Calculated values of formation energy, mean nearest-neighbour distance and band gap across crystals that contain calcium

The table below lists the formation energy, mean nearest-neighbour distance and band gap of 11 crystals that contain calcium, calculated with vdW-DF-C09 in SIESTA 5.4.2. The calculations do not produce the mean atomic mass, which is determined by the formula of each crystal.

| crystal | formation energy (eV/atom) | mean atomic mass (u) | mean nearest-neighbour distance (Å) | band gap (eV) |
|---|---|---|---|---|
| CaTiN2 (I-42d) | -1.8153 | 29.0 | 2.0411 | 2.5 |
| CaPbF6 (Fm-3m) | -2.7851 | 45.2 | 2.1107 | 3.1 |
| CaHfSnPbO6 (F-43m) | -2.5248 | 64.0 | 2.2132 | 3.2 |
| Ca3SiO (Pm-3m) | -1.7155 | 32.9 | 2.5242 | 0.0 |
| CaSi2 (CdI2 type) | -0.4648 | 32.1 | 2.6067 | 0.0 |
| CaGe4S5 (I4/mmm) | -0.9315 | 49.1 | 2.6925 | 0.3 |
| CaHfPt2 (Amm2) | -0.9061 | 152.2 | 2.7668 | 0.0 |
| Ca3PbSe4 (Pm-3m) | -1.8076 | 80.4 | 2.9796 | 1.2 |
| CaSn3Se4 (Pm-3m) | -0.9616 | 89.0 | 3.0040 | 0.0 |
| SrCaGe (Pnma) | -0.7654 | 66.8 | 3.0984 | 0.4 |
| SrCaSn (Pnma) | -0.8133 | 82.1 | 3.2527 | 0.2 |

CaSi2 tops the table for formation energy with -0.4648 eV/atom, while CaPbF6 comes last with -2.7851 eV/atom. Crystals with a higher formation energy generally have a smaller band gap, although the trend is not without exceptions. SrCaGe and Ca3SiO go against this tendency. SrCaGe has the higher formation energy (-0.7654 eV/atom against -1.7155 eV/atom), yet its band gap is larger (0.4 eV against 0.0 eV). SrCaSn and CaSn3Se4 provide a further counter-example. The formation energy is higher for SrCaSn than for CaSn3Se4, at -0.8133 eV/atom and -0.9616 eV/atom respectively, whereas the band gap of SrCaSn (0.2 eV) is larger than that of CaSn3Se4 (0.0 eV).